### Calculated minimum direct gaps of crystals of space group Amm2

This table gives minimum direct gaps for 17 crystals of space group Amm2. The values are not measured. They were calculated with G0W0@PBE, using VASP. The structures used here are not relaxed with the same method. They were relaxed earlier with PBEsol. Only the mean atomic mass does not come from the calculations. It is computed from the formula.

| crystal | mean atomic mass (u) | minimum direct gap (eV) |
|---|---|---|
| Mg4H7F | 10.3 | 7.11 |
| ZrHf3O8 | 62.9 | 6.16 |
| La2YScO6 | 50.8 | 5.27 |
| Ba2ZrTiO6 | 51.0 | 4.80 |
| Ca2ZrTiO6 | 31.5 | 4.75 |
| BaCaTi2O6 | 36.9 | 4.52 |
| NaNbO3 | 32.8 | 4.33 |
| GeSnO3 | 47.9 | 3.91 |
| BaTi2SnO6 | 44.8 | 2.98 |
| ZrTiPb2O6 | 64.9 | 2.87 |
| Al4As3P | 45.5 | 2.01 |
| AlGa2InP4 | 50.6 | 1.99 |
| GaAl3As4 | 56.3 | 1.92 |
| CaZn2CdO4 | 43.4 | 1.77 |
| Ga4As3P | 66.8 | 1.56 |
| GaIn3P4 | 67.3 | 1.22 |
| SiC | 20.0 | 0.96 |

The minimum direct gap is largest for Mg4H7F, at 7.11 eV, and smallest for SiC, at 0.96 eV. For these crystals, the mean atomic mass and the minimum direct gap are not related in any obvious way.

The 4 crystals that contain gallium have a mean minimum direct gap of 1.67 eV. The mean for the other crystals is 3.96 eV. The mean atomic mass of La2YScO6 is 50.8 u and that of AlGa2InP4 is 50.6 u, almost the same. Their minimum direct gaps, 5.27 eV and 1.99 eV, differ clearly.